# Computed Fermi velocity and density of states near the Fermi level for crystals of three elements

For 16 crystals of three elements, we calculated the Fermi velocity and density of states near the Fermi level with WC, using FLEUR, and the results are collected in the table below. Before these calculations, the structures had been relaxed with LDA. The mean atomic mass in the table is not a calculated result, but follows directly from the chemical formula.

| crystal | mean Fermi velocity (×10⁵ m/s) | DOS within 0.2 eV of the Fermi level (states/eV per atom) | mean atomic mass (u) |
|---|---|---|---|
| Lu2ScNb (Pmm2) | 2.36 | 1.15 | 122.0 |
| Al2CoIr (P4/mmm) | 3.47 | 0.36 | 76.3 |
| TaNbC2 (P-6m2) | 6.12 | 0.43 | 74.5 |
| HfTi2Fe (P4/mmm) | 3.04 | 1.04 | 82.5 |
| ZrTiN2 (P-6m2) | 5.43 | 0.26 | 41.8 |
| ZrHfN2 (P-6m2) | 6.39 | 0.26 | 74.4 |
| ZrMoN2 (P-3m1) | 3.69 | 0.30 | 53.8 |
| ZrMoN2 (P-6m2) | 2.66 | 0.52 | 53.8 |
| In2CoNi (P4/mmm) | 4.67 | 0.55 | 86.8 |
| TiVSi2 (Pmmm) | 3.93 | 0.67 | 38.7 |
| TiMoSi2 (Pmmm) | 5.06 | 0.51 | 50.0 |
| HfTiSi2 (Pmmm) | 4.81 | 0.48 | 70.6 |
| Fe2CoNi (P4/mmm) | 2.36 | 1.41 | 57.3 |
| WMoN2 (Pmm2) | 5.69 | 0.50 | 77.0 |
| TiNbSi2 (Pmmm) | 4.87 | 0.57 | 49.2 |
| Zr2HfFe (P4/mmm) | 3.15 | 1.15 | 104.2 |

There is a broad tendency for the Fermi velocity to be lower in crystals whose density of states near the Fermi level is higher. The trend does not hold for TiMoSi2 and ZrMoN2 (P-3m1). Although the density of states near the Fermi level of TiMoSi2, 0.51 states/eV per atom, is higher than that of ZrMoN2 (P-3m1), 0.30 states/eV per atom, its Fermi velocity is higher, at 5.06 ×10⁵ m/s against 3.69 ×10⁵ m/s. Averaged over the 3 crystals that contain iron, the Fermi velocity is 2.85 ×10⁵ m/s, compared with 4.55 ×10⁵ m/s for the remaining ones. With an almost equal density of states near the Fermi level, 0.52 states/eV per atom for ZrMoN2 (P-6m2) and 0.51 states/eV per atom for TiMoSi2, the two crystals still differ clearly in their Fermi velocity: 2.66 ×10⁵ m/s against 5.06 ×10⁵ m/s.